### Crystals of space group I-4: maximum zone-centre phonon frequency without LO shift and minimum direct gap

This page gathers maximum zone-centre phonon frequency without LO shift and minimum direct gap for 8 crystals of space group I-4. None of these numbers are measured. They come from r2SCAN calculations run in the unnamed code. Unlike the other columns, the mean atomic mass is taken from the formula and not from the calculations.

| crystal | mean atomic mass (u) | max. phonon at Γ, no LO shift (cm⁻¹) | minimum direct gap (eV) |
|---|---|---|---|
| ZrSnS4 | 56.4 | 381 | 1.92 |
| ZnCuAgSiS4 | 49.1 | 496 | 1.54 |
| Na2GaInS4 | 44.8 | 356 | 2.84 |
| Zn2SiGeP4 | 44.4 | 472 | 1.66 |
| LiAl2AgS4 | 37.1 | 441 | 3.54 |
| ZnBeGe2N4 | 34.5 | 765 | 2.91 |
| ScAsO4 | 30.6 | 974 | 5.44 |
| Si4SnC5 | 29.1 | 828 | 2.49 |

On the whole, a higher maximum zone-centre phonon frequency without LO shift goes with a lower mean atomic mass in this table. Expect some exceptions. Not every pair follows this. For ZnCuAgSiS4 the maximum zone-centre phonon frequency without LO shift is 496 cm⁻¹ and the mean atomic mass is 49.1 u. For LiAl2AgS4 they are 441 cm⁻¹ and 37.1 u. So the higher maximum zone-centre phonon frequency without LO shift here comes with the higher mean atomic mass. Crystals that contain sulfur (4 of them) have a mean maximum zone-centre phonon frequency without LO shift of 418 cm⁻¹, whereas the other crystals average 760 cm⁻¹. The highest maximum zone-centre phonon frequency without LO shift in the table belongs to ScAsO4 (974 cm⁻¹). The lowest maximum zone-centre phonon frequency without LO shift belongs to Na2GaInS4 (356 cm⁻¹).